The table below lists the volume per atom, bulk modulus and density of 10 crystals that contain silicon, calculated with PBE in GPAW 26.7.0.

```
crystal,volume per atom (Å³),bulk modulus (GPa),density (g/cm³)
Si3P4 (P6_3/m),21.9,75,2.3
Si3GeC2 (I-4m2),13.5,147,3.7
Si4Ge3C (P-43m),18.6,92,3.8
MoSi3C4 (P3m1),11.1,214,4.3
Si2Ge3Pb (I-4m2),25.3,56,5.3
NiSi (CsCl type),11.5,174,6.3
HfSiO4 (Cmmm),10.5,255,7.1
IrMoSi (half-Heusler),16.7,217,10.5
PtSi (CsCl type),14.6,182,12.7
IrSi (P2_13),13.6,248,13.5
```

IrSi has the highest density in the set, at 13.5 g/cm³, while the lowest density belongs to Si3P4, at 2.3 g/cm³. On the whole, the higher the bulk modulus, the higher the density. Compare Si3GeC2 and Si2Ge3Pb. The bulk modulus of Si3GeC2 (147 GPa) is higher than that of Si2Ge3Pb (56 GPa), but the density of Si3GeC2 (3.7 g/cm³) is lower than that of Si2Ge3Pb (5.3 g/cm³). If we split the table into crystals that contain carbon and those that do not, the 3 in the first group have a mean density of 3.9 g/cm³ and the rest a mean of 8.2 g/cm³.